Crystals that contain chlorine compared by elastic constants C33

For a first look at crystals that contain chlorine, the table shows the elastic constants C33 of 9 of them, as calculated with PET-OMAD-S in UPET. The mean atomic mass is worked out from the formula, not from the calculations.

```
crystal              mean atomic mass (u)  C33 (GPa)
Li4BN2Cl (P4/mmm)                    12.8          0
Sr2H2BrCl (P4mm)                     48.8         41
Pb4CCl4 (I4/mmm)                    109.2         54
MgTlCl3 (P6_3/mmc)                   67.0         55
Li4AgCl5 (R-3m)                      31.3         69
SrNiCl6 (R-3m)                       44.9         84
Ca6BiPCl6 (P4/mmm)                   49.5         89
SrCaNCl (R3m)                        44.3         97
Mg2CdSbCl3 (P4/mmm)                  55.6        108
```

Of all the crystals in the table, Mg2CdSbCl3 has the highest elastic constant C33, 108 GPa, and Li4BN2Cl has the lowest, 0 GPa. Knowing the elastic constant C33 of a crystal here does not tell you much about its mean atomic mass. Pb4CCl4 and MgTlCl3 have nearly the same elastic constant C33 (54 GPa and 55 GPa), but clearly different values of the mean atomic mass: 109.2 u and 67.0 u.

A word of caution: whether all of these crystals can be made is not something these calculations can show. Some of them are only on paper.